We look at 17 crystals of space group F-43m that contain cobalt. The table gives their mean nearest-neighbour distance, density and formation energy. The values were calculated in GPAW 26.7.0 with PBEsol. The mean atomic mass was worked out from the formula. It is not a result of the calculations.

```
crystal	mean nearest-neighbour distance (Å)	density (g/cm³)	mean atomic mass (u)	formation energy (eV/atom)
AlCoCuIr	2.52	11.539	85.4	-0.231
HfCo4Mo	2.49	11.450	85.0	-0.162
ZrHfCo4	2.54	10.693	84.2	-0.390
NbCo4Mo	2.46	9.827	70.8	-0.093
CoNi2Mo	2.46	9.808	68.1	0.073
CoNiCuSn	2.55	9.717	75.0	0.034
MnFeCoGe	2.44	8.946	60.6	-0.204
MnGaFeCo	2.45	8.830	59.9	-0.145
TiNbCo4	2.46	8.666	62.8	-0.274
AlCoNiRu	2.49	8.563	61.4	-0.146
TiAlFeCo	2.49	6.625	47.4	-0.609
ZnCo5O8	1.91	6.254	34.9	-1.149
MgMn2Co	2.57	6.160	48.3	0.385
LiInCo4Se8	2.39	6.159	70.7	-0.440
MgZnCo4O8	1.91	5.719	32.4	-1.421
Co5O8	1.86	5.570	32.5	-1.023
CaMgCo4S8	2.29	3.878	39.8	-0.741
```

MgMn2Co has the largest mean nearest-neighbour distance in the table, 2.57 Å. The smallest mean nearest-neighbour distance belongs to Co5O8, with 1.86 Å. The formation energy and the mean nearest-neighbour distance mostly rise together. A crystal with a higher formation energy usually has a larger mean nearest-neighbour distance.

The trend fails for NbCo4Mo and ZrHfCo4. Their formation energy values are -0.093 eV/atom and -0.390 eV/atom. Their mean nearest-neighbour distance values are 2.46 Å and 2.54 Å. The mean nearest-neighbour distance of NbCo4Mo is smaller, although its formation energy is higher. Another exception is CoNi2Mo compared with AlCoCuIr. Its formation energy is higher: 0.073 eV/atom, while AlCoCuIr has -0.231 eV/atom. Still, its mean nearest-neighbour distance of 2.46 Å is smaller than the 2.52 Å of AlCoCuIr.